### Fermi velocity and maximum zone-centre phonon frequency without LO shift of crystals that contain scandium, calculated values

Using PBEsol in VASP 6.6.1, we calculated the Fermi velocity and maximum zone-centre phonon frequency without LO shift of 17 crystals that contain scandium, which the table below summarizes.

<table>
<tr><th>crystal</th><th>mean Fermi velocity (×10⁵ m/s)</th><th>max. phonon at Γ, no LO shift (cm⁻¹)</th></tr>
<tr><td>ScHfN2 (R-3m)</td><td>8.778</td><td>596</td></tr>
<tr><td>ScInPd2 (Heusler)</td><td>6.450</td><td>214</td></tr>
<tr><td>MgScAg2 (Heusler)</td><td>5.184</td><td>242</td></tr>
<tr><td>Sc2ZnIr (Heusler)</td><td>5.169</td><td>258</td></tr>
<tr><td>ScZn2Ni (Heusler)</td><td>5.057</td><td>288</td></tr>
<tr><td>ScNbC2 (P4/mmm)</td><td>4.681</td><td>618</td></tr>
<tr><td>ScZn2 (I4/mmm)</td><td>4.406</td><td>208</td></tr>
<tr><td>Sc2CoSn (P4/mmm)</td><td>4.017</td><td>258</td></tr>
<tr><td>NaScCdHg (P4mm)</td><td>3.873</td><td>177</td></tr>
<tr><td>ScTlTe2 (P4/mmm)</td><td>3.764</td><td>105</td></tr>
<tr><td>ScNi2Sn (Heusler)</td><td>3.759</td><td>248</td></tr>
<tr><td>ScTaH2 (Pmmm)</td><td>3.506</td><td>1485</td></tr>
<tr><td>ScPdSn (half-Heusler)</td><td>3.352</td><td>210</td></tr>
<tr><td>Sc2ZnGa (Heusler)</td><td>3.038</td><td>236</td></tr>
<tr><td>ScVAl2 (Pmmm)</td><td>2.754</td><td>344</td></tr>
<tr><td>ScTaMnCo (P4mm)</td><td>2.719</td><td>289</td></tr>
<tr><td>ScVMnCo (P4mm)</td><td>2.354</td><td>353</td></tr>
</table>

No systematic trend connects the Fermi velocity with the maximum zone-centre phonon frequency without LO shift in the table. The highest Fermi velocity in the set belongs to ScHfN2, at 8.778 ×10⁵ m/s, while ScVMnCo has the lowest Fermi velocity, at 2.354 ×10⁵ m/s.